**The elastic constant C12 and electron–phonon coupling constant of crystals of space group P4mm**

Calculations with PBEsol in the unnamed plane-wave code give the elastic constant C12 and electron–phonon coupling constant of the 14 crystals of space group P4mm listed in the table below.

```
crystal,C12 (GPa),electron–phonon coupling λ
CuAgIrRu,110.5,0.18
TaWSi2Ge2,141.2,0.20
TaCuW2,203.9,0.21
TiAlNiRu,154.5,0.25
Al3NiPtRu,181.2,0.31
Cu2PtRh,149.1,0.31
HfTaV2Ge2,213.3,0.31
TiNbPtRu,144.9,0.40
TiTaAlRh,79.4,0.42
TiTaGe2,90.7,0.44
TiTaAlW,147.6,0.45
TaAlCoCu,153.1,0.46
TaAlNiCu,171.6,0.62
Zr2Nb2CN,157.5,0.78
```

The electron–phonon coupling constant and the elastic constant C12 do not appear to be related in any clear way for these crystals. Of all the crystals in the table, Zr2Nb2CN has the largest electron–phonon coupling constant, 0.78, and CuAgIrRu the smallest, 0.18.